### Gap between filled and empty levels and maximum atomic spin moment of point defects in crystals that contain germanium

The table lists the gap between filled and empty levels and maximum atomic spin moment of 16 point defects in crystals that contain germanium, calculated with PBE in GPAW. The calculations used structures that had previously been relaxed with PBEsol.

| crystal | crystal structure | defect | gap between filled and empty levels (eV) | max. spin moment of an atom (μB) |
|---|---|---|---|---|
| Si7Ge | P-43m | Si interstitial, cell of 33 atoms | 0.000 | 0.00 |
| Si3Ge3N8 | R3 | N vacancy (next to 2 Ge and 1 Si), cell of 27 atoms | 0.000 | 0.12 |
| Ge2SiN4 | Cc | N vacancy (site 3 of 4), cell of 27 atoms | 0.000 | 0.15 |
| SiGe2SnO8 | C2 | Sb-doped, cell of 24 atoms | 0.180 | 0.18 |
| Ga2In2GeO8 | Cm | Hg-doped, cell of 26 atoms | 0.355 | 0.21 |
| Ge3Sn3N8 | R3 | C-doped, cell of 28 atoms | 0.644 | 0.24 |
| GeSeS | Cc | 8.33% Sb | 0.338 | 0.25 |
| Li2ZnGeO4 | Pc | 6.25% N | 0.625 | 0.28 |
| Si2GeSn3N8 | Pm | Sn vacancy (site 2 of 3), cell of 27 atoms | 0.030 | 0.29 |
| SiGe4SnN8 | R3m | Ge vacancy (4-fold site), cell of 27 atoms | 0.000 | 0.30 |
| Si2GeO6 | C2 | 16.7% N | 0.784 | 0.30 |
| Ge3N4 | P31c | Ge vacancy (site 1 of 2), cell of 27 atoms | 0.000 | 0.32 |
| Si5GeN8 | Pm | Si vacancy (site 5 of 5), cell of 27 atoms | 0.000 | 0.35 |
| In2SiGeO7 | Cm | In vacancy, cell of 32 atoms | 0.000 | 0.35 |
| GeO2 | P4_12_12 | F interstitial, cell of 25 atoms | 0.722 | 0.37 |
| Zn2GeO4 | I-42d | Ge vacancy, cell of 27 atoms | 0.217 | 0.46 |

The largest maximum atomic spin moment in the table belongs to the Ge vacancy in Zn2GeO4, at 0.46 μB, and the smallest maximum atomic spin moment to the Si interstitial in Si7Ge, at 0.00 μB. We find no clear link between the gap between filled and empty levels and the maximum atomic spin moment in this set.